Young's modulus, minimum optical phonon frequency, formation energy and volume per atom of crystals that contain hafnium

UPET calculations at the PET-MAD-S 1.6 level were carried out for 7 crystals that contain hafnium, and the resulting Young's modulus, minimum optical phonon frequency, formation energy and volume per atom are tabulated below.

<table>
<tr><th>crystal</th><th>Young's modulus (GPa)</th><th>min. optical phonon at Γ (cm⁻¹)</th><th>formation energy (eV/atom)</th><th>volume per atom (Å³)</th></tr>
<tr><td>Hf3As4 (C2/m)</td><td>151.7</td><td>87.46</td><td>-1.028</td><td>21.454</td></tr>
<tr><td>HfPt8Mo (P-1)</td><td>232.2</td><td>66.26</td><td>-0.553</td><td>15.688</td></tr>
<tr><td>Hf2Nb3CN4 (Cm)</td><td>344.9</td><td>107.75</td><td>-1.404</td><td>11.392</td></tr>
<tr><td>HfNb2MoC4 (C2/m)</td><td>398.7</td><td>75.78</td><td>-0.624</td><td>11.245</td></tr>
<tr><td>HfTi2C3 (C2/m)</td><td>419.3</td><td>126.26</td><td>-1.054</td><td>10.988</td></tr>
<tr><td>Hf2V2CN3 (C2/m)</td><td>351.1</td><td>115.17</td><td>-1.358</td><td>10.366</td></tr>
<tr><td>Hf2Ti3Mo3N8 (Pm)</td><td>308.9</td><td>82.63</td><td>-1.351</td><td>10.365</td></tr>
</table>

The formation energy is mostly lower where the minimum optical phonon frequency is higher. Against this trend, the formation energy of HfTi2C3 (-1.054 eV/atom) is higher than that of Hf2Nb3CN4 (-1.404 eV/atom), even though the minimum optical phonon frequency of HfTi2C3 (126.26 cm⁻¹) is higher than that of Hf2Nb3CN4 (107.75 cm⁻¹). Among the crystals listed, HfTi2C3 has the highest minimum optical phonon frequency, at 126.26 cm⁻¹, and HfPt8Mo the lowest, at 66.26 cm⁻¹.